**Crystals that contain oxygen: minimum optical phonon frequencies**

The table holds 16 crystals that contain oxygen. It lists their minimum optical phonon frequencies. UPET was used to compute these with PET-OMat-S+D3(BJ). The mean atomic mass is not a calculated result. It follows from the formula.

| crystal | min. optical phonon at Γ (cm⁻¹) | mean atomic mass (u) |
|---|---|---|
| MgZn3O4 (I-42m) | 134.35 | 35.6 |
| Mg4ZnO5 (I4/mmm) | 130.62 | 24.3 |
| InCuO2 (R-3m) | 124.20 | 52.6 |
| GaCuO2 (R-3m) | 124.02 | 41.3 |
| GaCuW2O8 (P2) | 111.94 | 52.4 |
| La2SO2 (P-3m1) | 102.73 | 68.4 |
| TaNbP2O10 (Pm) | 58.81 | 35.4 |
| TaNb2AsO10 (Amm2) | 54.07 | 43.0 |
| CuScO2 (P6_3/mmc) | 23.58 | 35.1 |
| MgMn2O8 (P-3m1) | -61.40 | 23.8 |
| TaNb2VO10 (Amm2) | -63.44 | 41.3 |
| LaTaO4 (R-3m) | -129.69 | 64.0 |
| LaMgTlMoO6 (F-43m) | -172.47 | 56.0 |
| TiWO5 (I4mm) | -187.14 | 44.5 |
| HfMoO5 (Pm) | -205.68 | 50.6 |
| TaNbV2O10 (Pm) | -418.68 | 38.3 |

The mean atomic mass does not follow the minimum optical phonon frequency in any clear way here. The 4 crystals that contain copper have a mean minimum optical phonon frequency of 95.94 cm⁻¹. The remaining crystals average -63.16 cm⁻¹. Read each negative frequency in the table as an imaginary one. Imaginary frequencies indicate that this arrangement of atoms is not stable. Some of these crystals exist only on paper. Whether all of them can be made is not shown by such calculations.